Crystals of space group P3m1: computed longitudinal speed of sound and bulk modulus

The following table holds the longitudinal speed of sound and bulk modulus of 13 crystals of space group P3m1. All values come from calculations with PET-OMat-S in UPET.

| crystal | longitudinal speed of sound (km/s) | bulk modulus (GPa) |
|---|---|---|
| TaSi7C8 | 8.94 | 204.4 |
| Al3PN2 | 8.91 | 129.0 |
| ZrTiNbN3 | 7.87 | 265.2 |
| MoSiC2 | 7.36 | 208.7 |
| VGaC2 | 6.76 | 155.6 |
| W3MoN4 | 5.65 | 288.5 |
| CoNi3Cu8Ag4 | 4.61 | 133.8 |
| Zn3TeSeS | 4.20 | 52.7 |
| Zn2CdHgS4 | 4.15 | 57.8 |
| MnCrSbP | 4.05 | 55.9 |
| AlGaBiSb | 3.58 | 40.3 |
| Cd3TeSeS | 3.45 | 42.4 |
| ZnHgTeS | 3.29 | 44.9 |

Crystals with a higher longitudinal speed of sound mostly have a higher bulk modulus as well. A case that does not fit is the comparison of Al3PN2 (longitudinal speed of sound 8.91 km/s, bulk modulus 129.0 GPa) with W3MoN4 (longitudinal speed of sound 5.65 km/s, bulk modulus 288.5 GPa), where the higher longitudinal speed of sound is accompanied by a lower bulk modulus. Among the crystals, TaSi7C8 reaches the highest longitudinal speed of sound with 8.94 km/s, while ZnHgTeS shows the lowest longitudinal speed of sound with 3.29 km/s. Grouping the 3 crystals that contain carbon gives a mean longitudinal speed of sound of 7.69 km/s. Outside this group the mean is 4.98 km/s.